11 point defects in crystals that contain niobium listed. Their distance to the site's neighbours and gap between filled and empty levels were calculated with r2SCAN, run in the unnamed code.

| crystal | crystal structure | defect | mean distance to neighbours (Å) | gap between filled and empty levels (eV) |
|---|---|---|---|---|
| Nb2FePtSn2 | I-42d | Tl-doped, cell of 24 atoms | 2.915 | 0.00 |
| TaNbP2 | Imm2 | 20% Ti | 2.519 | 0.00 |
| LiNbO2 | P6_3/mmc | Se-doped, cell of 32 atoms | 2.392 | 1.65 |
| NaLiNb2O6 | R3 | F-doped, cell of 40 atoms | 2.241 | 0.00 |
| Nb2Cu3O8 | P-1 | F-doped, cell of 26 atoms | 2.222 | 0.00 |
| NbAlO4 | C2/m | Cd-doped, cell of 36 atoms | 2.161 | 0.56 |
| TaNbO5 | P2/m | Zr-doped, cell of 28 atoms | 2.084 | 0.00 |
| ScNbO4 | P2/c | Sn-doped, cell of 48 atoms | 2.059 | 0.00 |
| LiNbO3 | R3c | 25% Te | 2.044 | 0.00 |
| NbVO5 | Cm | Sn-doped, cell of 28 atoms | 2.038 | 0.00 |
| Ba3Nb2O8 | R-3m | Ta-doped, cell of 26 atoms | 1.850 | 5.26 |

The distance to the site's neighbours of Tl-doped Nb2FePtSn2 is the largest here, 2.915 Å. That of Ta-doped Ba3Nb2O8 is the smallest, 1.850 Å. Checked distance to the site's neighbours against gap between filled and empty levels. No clear relation in this set.